The rows hold 6 crystals that contain tellurium. Their net spin moment per atom and degree of spin polarisation near the Fermi level are calculated values, obtained with r2SCAN+rVV10 in the unnamed plane-wave code. The geometries come from an earlier relaxation with rVV10. Unlike the other values, mean atomic mass is taken directly from the formula.

| crystal | structure | net moment per atom (μB) | mean atomic mass (u) | degree of spin polarisation (%) |
|---|---|---|---|---|
| TaReTeSe3 | P3m1 | 0.12 | 122 | 26 |
| TiVP2Te6 | C2 | 0.13 | 93 | 3 |
| V2Pb2Te5 | P-3m1 | 0.47 | 128 | 86 |
| Mn2Pb2Te5 | P-3m1 | 0.91 | 129 | 83 |
| CrTe2 | P-3m1 | 0.86 | 102 | 27 |
| Cr2Pb2Te5 | P-3m1 | 0.69 | 128 | 71 |

At the top for degree of spin polarisation near the Fermi level stands V2Pb2Te5, with 86 %. At the bottom stands TiVP2Te6, with 3 %. Crystals with a higher degree of spin polarisation near the Fermi level tend to have a higher mean atomic mass. V2Pb2Te5 and Mn2Pb2Te5 go against this. V2Pb2Te5 has the higher degree of spin polarisation near the Fermi level (86 % against 83 %) but the lower mean atomic mass (128 u against 129 u). The 3 crystals that contain lead have a mean degree of spin polarisation near the Fermi level of 80 %. The others average 19 %.